The table covers 17 films that contain bromine. Its columns give the surface energy and mean nearest-neighbour distance, as calculated with PET-OMat-S in UPET.

```
crystal	crystal structure	film	surface energy (J/m²)	mean nearest-neighbour distance (Å)
RbKIBr(110)	P4/mmm	3.5 Å	0.1	3.54
KBr(001)	rock salt	6.7 Å	0.1	3.31
CsPbBr3(100)	I4/mcm	12.5 Å	0.1	3.09
Ca2SbBr(11-20)	P-6m2	5.3 Å	0.3	3.01
Na3I2Br(11-20)	P-6m2	8.6 Å	0.1	3.00
RbMnBr3(10-10)	P6_3/mmc	19.8 Å	0.0	2.89
Cs2CaZnBr6(110)	Fm-3m	15.7 Å	0.2	2.84
SrBrF(100)	P4/nmm	8.3 Å	0.4	2.67
RbTiPBr2(11-20)	P-6m2	6.3 Å	0.1	2.65
Ag2IBr(100)	P4/nmm	6.4 Å	0.1	2.62
MoSBr(001)	F-43m	10.1 Å	0.2	2.47
CrCuAsBr(11-20)	R3m	7.4 Å	0.1	2.41
Ag2BrCl(11-20)	R-3m	4.1 Å	0.0	2.41
Cu3Ag2BrCl4(11-20)	R3m	3.9 Å	0.0	2.33
MnPBr(100)	Pca2_1	5.8 Å	0.2	2.33
Li4BrCl3(11-20)	R-3m	3.7 Å	0.2	2.31
KBrO3(11-20)	R3m	6.0 Å	0.1	1.90
```

No clear link between the surface energy and the mean nearest-neighbour distance appears in these data. The mean nearest-neighbour distance ranges from 1.90 Å for KBrO3(11-20) to 3.54 Å for RbKIBr(110).